### Computed Poisson's ratio and density for crystals of space group P4/mmm

For 8 crystals of space group P4/mmm, I calculated the Poisson's ratio and density with LDA as implemented in SIESTA. The results are collected in the following table.

```
crystal   Poisson's ratio  density (g/cm³)
Ca2MgAsN           0.1755            3.498
HfNbC2             0.2053           10.771
TaNbC2             0.2082           11.423
Zr2PC              0.2255            6.155
Pb2TeSe            0.2628            8.427
CaSnTe2            0.2706            5.564
TaNbSi2            0.3236            8.419
TaNbGe2            0.3265           10.028
```

In this table I see no clear relation between the density and the Poisson's ratio. Replacing one element by the elements below it in the same group raises the Poisson's ratio at every step, as the series TaNbC2 0.2082, TaNbSi2 0.3236, TaNbGe2 0.3265 shows.

The Poisson's ratio ranges from 0.1755 for Ca2MgAsN to 0.3265 for TaNbGe2. Although their densities are almost equal, at 8.427 g/cm³ for Pb2TeSe and 8.419 g/cm³ for TaNbSi2, the Poisson's ratio differs clearly: 0.2628 against 0.3236.